The table below gives the distance to the site's neighbours and change in volume per atom of 9 point defects in crystals that contain sulfur. All values come from PBEsol calculations carried out in VASP.

| crystal | crystal structure | defect | mean distance to neighbours (Å) | change in volume (%) |
|---|---|---|---|---|
| ZnS | R3m | 6.67% Sb | 2.5449 | 2.7 |
| Sn2Pb3S5 | C2/m | Sb-doped, cell of 30 atoms | 3.0036 | 2.2 |
| HfSnSe2S2 | Cm | 25% Cl | 2.7416 | 1.9 |
| Mo6SnS8 | R-3 | 12.5% Se | 2.4979 | 1.4 |
| Mg3CdS4 | R3m | In-doped, −1.5% biaxial strain in the (111) plane, cell of 32 atoms | 2.6225 | 1.0 |
| MgHg2Te2S | P3m1 | Ga-doped, cell of 24 atoms | 2.2860 | 0.2 |
| SnSbPS6 | R3 | Pb-doped, cell of 36 atoms | 2.8671 | 0.1 |
| Pb2TeS | P4/mmm | Bi-doped, cell of 32 atoms | 3.0986 | -0.3 |
| CrCuS2 | R3m | Ni-doped, cell of 28 atoms | 2.2245 | -1.0 |

The change in volume per atom spans a range from -1.0 % for Ni-doped CrCuS2 to 2.7 % for ZnS with 6.67% Sb. In this table the change in volume per atom and the distance to the site's neighbours show no clear relation.